## Computed mean nearest-neighbour distances for crystals of space group Cmmm

Below are calculated mean nearest-neighbour distances for 9 crystals of space group Cmmm. The values come from SevenNet-l3i5 calculations run in SevenNet. The mean atomic mass is not a result of the calculations. It follows from the formula.

\begin{tabular}{lrr}
\hline
crystal & mean nearest-neighbour distance (Å) & mean atomic mass (u) \\
\hline
FeCo & 2.46 & 57.4 \\
ZrSnO4 & 2.11 & 45.7 \\
InCuF4 & 2.14 & 42.4 \\
TaV3O8 & 1.96 & 38.5 \\
NaNb2O5 & 2.10 & 36.1 \\
NbVO4 & 2.01 & 34.6 \\
Sc2InBN4 & 2.03 & 33.9 \\
SiGe3O8 & 1.84 & 31.2 \\
ZrSi3O8 & 1.76 & 25.3 \\
\hline
\end{tabular}

A higher mean atomic mass mostly goes with a larger mean nearest-neighbour distance. TaV3O8 has a higher mean atomic mass than Sc2InBN4, 38.5 u against 33.9 u, but a smaller mean nearest-neighbour distance, 1.96 Å against 2.03 Å. This runs against the trend. The mean nearest-neighbour distance ranges from 1.76 Å for ZrSi3O8 to 2.46 Å for FeCo.